# Table of mean nearest-neighbour distance and surface energy for films with (11-20) faces

Each row gives mean nearest-neighbour distance and surface energy for one of 12 films with (11-20) faces. The numbers were calculated with SevenNet-0, using SevenNet.

```
crystal            crystal structure   film  mean nearest-neighbour distance (Å)  surface energy (J/m²)
SnPb4Se3S2(11-20)               R-3m  8.5 Å                                2.776                   0.20
NaTiO2(11-20)                   R-3m  9.0 Å                                2.070                   0.74
LiNbO3(11-20)                    R3c  5.1 Å                                1.882                   0.76
LiYGa4(11-20)                  P-6m2  6.5 Å                                2.721                   0.80
AgAu(11-20)                     R-3m  4.4 Å                                2.913                   0.90
Li2TaNbO6(11-20)                 R-3  7.8 Å                                1.946                   0.97
MgSiN2(11-20)                    R3m  6.2 Å                                1.769                   1.05
CrN(11-20)                   WC type  8.0 Å                                1.923                   1.40
TaN(11-20)                   WC type  8.8 Å                                2.140                   1.97
TiNbN2(11-20)                  P-6m2  8.7 Å                                2.084                   2.39
Ta2BP(11-20)                    R-3m  6.7 Å                                2.295                   2.41
IrRu(11-20)                  WC type  8.1 Å                                2.496                   2.86
```

The surface energy does not follow the mean nearest-neighbour distance in any obvious way. Compare NaTiO2(11-20) and TiNbN2(11-20). The mean nearest-neighbour distance is almost equal (2.070 Å and 2.084 Å). The surface energy is clearly different (0.74 J/m² and 2.39 J/m²). AgAu(11-20) has the largest mean nearest-neighbour distance here (2.913 Å). MgSiN2(11-20) has the smallest (1.769 Å).